Crystals of space group P2_1/m: transverse speed of sound, density and mean nearest-neighbour distance

The 8 crystals of space group P2_1/m in the table below are compared by their transverse speed of sound, density and mean nearest-neighbour distance. Every entry is a calculated value, obtained with PET-OMAD-S as implemented in UPET.

```
crystal	transverse speed of sound (km/s)	density (g/cm³)	mean nearest-neighbour distance (Å)
Si2CN4	6.2	3.3	1.5757
WMoO6	3.8	5.6	1.8173
In6Te7	1.4	6.7	2.9264
YInN2	3.7	7.1	2.3250
Nb4CN	2.8	8.1	2.1632
Cu2AgSn	1.8	9.6	2.6377
Zr2TaNbN4	3.9	9.6	2.2036
HfTa2C3	3.4	14.1	2.2294
```

Where the mean nearest-neighbour distance is larger, the transverse speed of sound is generally lower. One departure from the rule concerns YInN2 and Nb4CN. Although YInN2 has the larger mean nearest-neighbour distance (2.3250 Å, compared with 2.1632 Å), its transverse speed of sound of 3.7 km/s is higher than the 2.8 km/s of Nb4CN. Of all the entries, Si2CN4 shows the highest transverse speed of sound and In6Te7 the lowest: 6.2 km/s against 1.4 km/s.